Calculated mean nearest-neighbour distance and formation energy are given for 8 crystals of space group P4/mmm that contain fluorine, using PBE+D3(BJ) as implemented in VASP.

\begin{tabular}{lrr}
\hline
crystal & mean nearest-neighbour distance (Å) & formation energy (eV/atom) \\
\hline
KCuF2 & 2.456 & -1.61 \\
ZnPbF6 & 2.090 & -1.85 \\
LiCuF2 & 2.107 & -1.79 \\
Rb5PF2 & 2.850 & -1.38 \\
K4SrSe2F2 & 2.765 & -1.70 \\
NaCuF2 & 2.251 & -1.75 \\
MnPbF6 & 2.017 & -2.15 \\
HgPbF6 & 2.139 & -1.63 \\
\hline
\end{tabular}

With -1.38 eV/atom, the formation energy of Rb5PF2 is the highest in the set. At the other end, MnPbF6 has -2.15 eV/atom. The data show a tendency for formation energy to be higher where mean nearest-neighbour distance is larger. Compared with KCuF2, K4SrSe2F2 has a larger mean nearest-neighbour distance (2.765 Å versus 2.456 Å) and yet a lower formation energy (-1.70 eV/atom versus -1.61 eV/atom). A mean formation energy of -1.88 eV/atom is found for the 3 crystals that contain lead. The remaining crystals average -1.65 eV/atom. Down the group in the series LiCuF2 -1.79 eV/atom, NaCuF2 -1.75 eV/atom, KCuF2 -1.61 eV/atom, formation energy rises at each step.